# Computed values for point defects in crystals that contain tin: distance to the site's neighbours and density of states near the Fermi level

The following table gives calculated values for 17 point defects in crystals that contain tin: the distance to the site's neighbours and density of states near the Fermi level, obtained with r2SCAN in the unnamed plane-wave code.

| crystal | crystal structure | defect | mean distance to neighbours (Å) | DOS within 0.4 eV of the Fermi level (states/eV per atom) |
|---|---|---|---|---|
| Si3Ge3Sn2C2 | Cm | N-doped, cell of 30 atoms | 1.808 | 0.12 |
| Ti2SnC | P6_3/mmc | V-doped, +1.6% biaxial strain in the (0001) plane, cell of 32 atoms | 2.084 | 0.51 |
| Mn3SnC | Pm-3m | P-doped, cell of 40 atoms | 2.262 | 0.56 |
| GeSn | Imm2 | Al-doped, cell of 30 atoms | 2.511 | 0.11 |
| MnCo2Sn | Heusler | Fe-doped, cell of 32 atoms | 2.647 | 0.51 |
| IrSn2 | fluorite | 12.5% Ge | 2.654 | 0.42 |
| CdCu2SnTe2Se2 | Fmm2 | Cl-doped, cell of 32 atoms | 2.681 | 0.33 |
| Si7Sn5 | Cm | 14.3% As | 2.694 | 0.24 |
| Cu3Sn | P6_3/mmc | 5.56% Mn | 2.726 | 0.28 |
| Si4GeSn3 | P-43m | Bi-doped, cell of 32 atoms | 2.747 | 0.12 |
| Ge2SnPb | Pmm2 | 12.5% In | 2.757 | 0.19 |
| V3Sn | Pm-3n | 8.33% Mo | 2.877 | 1.14 |
| NiCuAgSn | Pm | 25% In | 2.893 | 0.40 |
| Pt2Sn3 | P6_3/mmc | 16.7% Al | 2.953 | 0.28 |
| Mg6AlSn | P-6m2 | Cd-doped, cell of 24 atoms | 3.113 | 0.39 |
| Nb4Sn3 | I4/mmm | Ga-doped, cell of 35 atoms | 3.144 | 0.54 |
| Th2Sn3Bi3 | R-3m | Al-doped, cell of 32 atoms | 3.373 | 0.55 |

The largest distance to the site's neighbours belongs to Al-doped Th2Sn3Bi3, at 3.373 Å. The smallest distance to the site's neighbours belongs to N-doped Si3Ge3Sn2C2, at 1.808 Å. The density of states near the Fermi level does not rise or fall with the distance to the site's neighbours in any consistent manner here.